# Results for crystals of four elements: net spin moment per atom and band gap

Collected below are the net spin moment per atom and band gap of 6 crystals of four elements, obtained from optB88-vdW+U calculations carried out with VASP 6.6.1. Relaxation of the crystal structures had been carried out with PBEsol before the present calculations. Unlike the other columns, the mean atomic mass requires no calculation, since it is fixed by the formula.

```
crystal,structure,net moment per atom (μB),mean atomic mass (u),band gap (eV)
Gd4BiSbO4,P4/mmm,2.801,102,0.000
Eu2HgTe2Se,I4/mmm,2.287,140,0.000
GdYSc2O6,Pmn2_1,0.700,43,4.458
MnCdC2O6,R-3,0.500,29,2.829
MnNiC2O6,R-3,0.300,23,3.050
MnCoC2O6,R-3,0.200,23,0.000
```

The net spin moment per atom ranges from 0.200 μB for MnCoC2O6 to 2.801 μB for Gd4BiSbO4. Crystals with a larger net spin moment per atom tend to have a higher mean atomic mass as well. Counter to this trend, the net spin moment per atom of Gd4BiSbO4 (2.801 μB) is larger than that of Eu2HgTe2Se (2.287 μB), and yet the mean atomic mass of Gd4BiSbO4 (102 u) is lower than that of Eu2HgTe2Se (140 u). Averaged over the 3 crystals that contain carbon, the net spin moment per atom is 0.333 μB, whereas the others average 1.929 μB.